A computational survey of band gap and effective electron mass in crystals of space group Cm

For 7 crystals of space group Cm, the band gap and effective electron mass given below were computed with SIESTA at the PBE level. The geometries used here were obtained from an earlier relaxation with PBEsol.

| crystal | band gap (eV) | electron mass (mₑ) |
|---|---|---|
| Ga5InP6 | 1.544 | 0.15 |
| AlGaIn2O6 | 1.744 | 0.22 |
| YScGaN3 | 0.734 | 0.28 |
| ScInN2 | 1.472 | 0.49 |
| Y2HfGeO7 | 4.362 | 0.50 |
| Ti4SN4O | 1.826 | 1.01 |
| Sc2SiGeO7 | 4.450 | 2.34 |

In general, the effective electron mass is larger where the band gap is larger, although the relation is not strict. One departure from the trend concerns Ga5InP6 and YScGaN3: the band gap of Ga5InP6 is larger (1.544 eV versus 0.734 eV), yet its effective electron mass (0.15 mₑ) is smaller than that of YScGaN3 (0.28 mₑ). Calculations at the PBE level generally yield band gaps that are smaller than the experimental values.